Values of outward shift of the neighbours, defect formation energy and density of states near the Fermi level in point defects in crystals that contain molybdenum

The table lists the outward shift of the neighbours, defect formation energy and density of states near the Fermi level of 10 point defects in crystals that contain molybdenum. All values come from calculations with PBEsol in Quantum ESPRESSO.

```
crystal	crystal structure	defect	mean outward shift of neighbours (Å)	defect formation energy (eV)	DOS within 0.4 eV of the Fermi level (states/eV per atom)
TaMoC2	P-6m2	Ta-on-Mo antisite, cell of 36 atoms	0.04	0.13	0.5
MoP	WC type	P-on-Mo antisite, +2.4% biaxial strain in the (0001) plane, cell of 36 atoms	0.03	2.14	0.4
YNbMo4	F-43m	Y-on-Nb antisite, cell of 24 atoms	0.03	0.29	0.7
ReMo3	P4/mmm	Mo vacancy (next to 8 Mo), cell of 31 atoms	-0.02	2.37	0.8
WMo3N4	P-6m2	W vacancy, cell of 31 atoms	0.03	0.95	0.4
TaNbMo2	I4/mmm	Mo-on-Ta antisite, −3% biaxial strain in the (001) plane, cell of 32 atoms	-0.02	0.11	0.6
NbMo2	CdI2 type	Mo-on-Nb antisite, cell of 27 atoms	-0.02	-0.13	0.6
WMoN2	P-6m2	W vacancy, cell of 35 atoms	0.06	-1.40	0.4
RuMo	WC type	Mo vacancy, +1.6% biaxial strain in the (0001) plane, cell of 35 atoms	-0.03	2.82	1.1
VMoN2	P-6m2	V vacancy, cell of 31 atoms	0.04	3.47	0.5
```

The mean density of states near the Fermi level is 0.4 states/eV per atom for the 3 crystals that contain nitrogen and 0.7 states/eV per atom for all other entries. As a rule, the density of states near the Fermi level is lower where the outward shift of the neighbours is larger, with some exceptions. One exception involves the Ta-on-Mo antisite in TaMoC2 and the P-on-Mo antisite in MoP. The outward shift of the neighbours of the Ta-on-Mo antisite in TaMoC2 (0.04 Å) exceeds that of the P-on-Mo antisite in MoP (0.03 Å), while its density of states near the Fermi level (0.5 states/eV per atom) is higher than that of the P-on-Mo antisite in MoP (0.4 states/eV per atom).